## Calculated ionisation energy, surface energy, electron affinity and mean nearest-neighbour distance for films that contain silicon

For 6 films that contain silicon, ionisation energy, surface energy, electron affinity and mean nearest-neighbour distance were calculated with PBEsol using the unnamed code and are tabulated below.

| crystal | crystal structure | film | ionisation energy (eV) | surface energy (J/m²) | electron affinity (eV) | mean nearest-neighbour distance (Å) |
|---|---|---|---|---|---|---|
| Sr3SiO(001) | Pnma | 3.5 Å | 2.5 | 0.717 | 2.408 | 2.555 |
| Cu2SiSe3(010) | Cc | 11.6 Å | 5.1 | 0.383 | 4.887 | 2.302 |
| Si2GeC(11-20) | P3m1 | 6.9 Å | 4.6 | 0.440 | 4.496 | 2.039 |
| CdSiN2(010) | Pna2_1 | 16.7 Å | 5.7 | 1.878 | 4.194 | 1.850 |
| MgSiN2(11-20) | P3m1 | 6.2 Å | 5.0 | 1.078 | 3.098 | 1.763 |
| SiO2(110) | rutile | 14.8 Å | 7.9 | 1.358 | 4.011 | 1.741 |

Crystals with a higher ionisation energy mostly have a smaller mean nearest-neighbour distance. Cu2SiSe3(010) is an exception: its ionisation energy is higher than that of Si2GeC(11-20) (5.1 eV against 4.6 eV), yet its mean nearest-neighbour distance is larger (2.302 Å against 2.039 Å). The ionisation energy is highest for SiO2(110) (7.9 eV) and lowest for Sr3SiO(001) (2.5 eV).